### Crystals of three elements: calculated Fermi velocities

For 14 crystals of three elements, the table reports Fermi velocities as obtained from calculations with optB88-vdW. These calculations were carried out in VASP. All calculations start from structures that had been relaxed with r2SCAN. The mean atomic mass is not a calculated result. It follows directly from the chemical formula.

\begin{tabular}{lrrr}
\hline
crystal & structure & mean atomic mass (u) & mean Fermi velocity (×10⁵ m/s) \\
\hline
W2SiGe & Cmmm & 117.10 & 6.5 \\
TiAlRh2 & P4/mmm & 70.17 & 3.0 \\
TiCu2Mo & P4mm & 67.73 & 2.1 \\
ZrHfN2 & R-3m & 74.43 & 8.1 \\
TiAlRu2 & P4/mmm & 69.25 & 3.9 \\
Zr2SiGe & C2/m & 70.79 & 3.8 \\
TiNbCu2 & P4mm & 66.97 & 3.4 \\
VMoC2 & R3m & 42.73 & 3.3 \\
Ti2SiGe & C2/m & 49.11 & 3.3 \\
TaNbSi2 & R-3m & 82.51 & 4.9 \\
TaMoC2 & R3m & 75.23 & 3.6 \\
MoSiC2 & R3m & 37.01 & 3.0 \\
MoGeC2 & R3m & 48.15 & 3.1 \\
Hf2SiGe & C2/m & 114.42 & 5.1 \\
\hline
\end{tabular}

Where the Fermi velocity is higher, the mean atomic mass is usually higher as well. The trend does not hold for VMoC2 relative to TiCu2Mo. The Fermi velocity is higher for VMoC2 (3.3 ×10⁵ m/s) than for TiCu2Mo (2.1 ×10⁵ m/s). The mean atomic mass of VMoC2 (42.73 u) is nonetheless lower than that of TiCu2Mo (67.73 u). Another exception involves TiNbCu2 and TiAlRh2. Here TiNbCu2 has a higher Fermi velocity, 3.4 ×10⁵ m/s versus 3.0 ×10⁵ m/s. Its mean atomic mass of 66.97 u is still lower than the 70.17 u of TiAlRh2. The mean Fermi velocity is 3.0 ×10⁵ m/s over the 5 crystals that contain molybdenum. Over all other crystals it is 4.7 ×10⁵ m/s. At 8.1 ×10⁵ m/s, the Fermi velocity of ZrHfN2 is the highest in the set. At 2.1 ×10⁵ m/s, that of TiCu2Mo is the lowest. The series Ti2SiGe 3.3 ×10⁵ m/s, Zr2SiGe 3.8 ×10⁵ m/s, Hf2SiGe 5.1 ×10⁵ m/s differs only in one element, taken from successive rows of one group. Along it, the Fermi velocity increases at each step.